Calculated mean nearest-neighbour distance, formation energy and density of crystals that contain tantalum

For 9 crystals that contain tantalum, the mean nearest-neighbour distance, formation energy and density were calculated with PET-OMat-S in UPET 0.3.1. The values are collected in the following table. Not all of these crystals are necessarily accessible in practice. The calculations do not address this, and some exist only on paper.

```
crystal           mean nearest-neighbour distance (Å)  formation energy (eV/atom)  density (g/cm³)
TaNb2Si6 (C222)                                  2.59                      −0.517              6.7
TiTaCrN3 (P-3m1)                                 2.11                      −1.060              9.2
Ta2Mo2AsP3 (Cm)                                  2.51                      −0.650              9.5
TaSiGe (Fdd2)                                    2.60                      −0.317             10.0
TaCrN2 (P-6)                                     1.99                      −0.706             10.5
TaNiIr2Si4 (Pm)                                  2.37                      −0.298             10.7
MgTaHg6 (P-6m2)                                  3.00                       0.249             13.6
HfTa2W2C5 (Imm2)                                 2.21                      −0.369             14.4
Ta4WC5 (R-3m)                                    2.22                      −0.457             14.5
```

The formation energy ranges from −1.060 eV/atom for TiTaCrN3 to 0.249 eV/atom for MgTaHg6. In general, a higher formation energy goes with a larger mean nearest-neighbour distance, although the trend is not strict.

One counterexample is HfTa2W2C5, whose formation energy of −0.369 eV/atom is higher than that of Ta2Mo2AsP3 (−0.650 eV/atom). Its mean nearest-neighbour distance of 2.21 Å is nevertheless smaller than the 2.51 Å found for Ta2Mo2AsP3. Likewise, TaNiIr2Si4 has a higher formation energy than TaNb2Si6 (−0.298 eV/atom versus −0.517 eV/atom), while its mean nearest-neighbour distance is smaller, at 2.37 Å against 2.59 Å.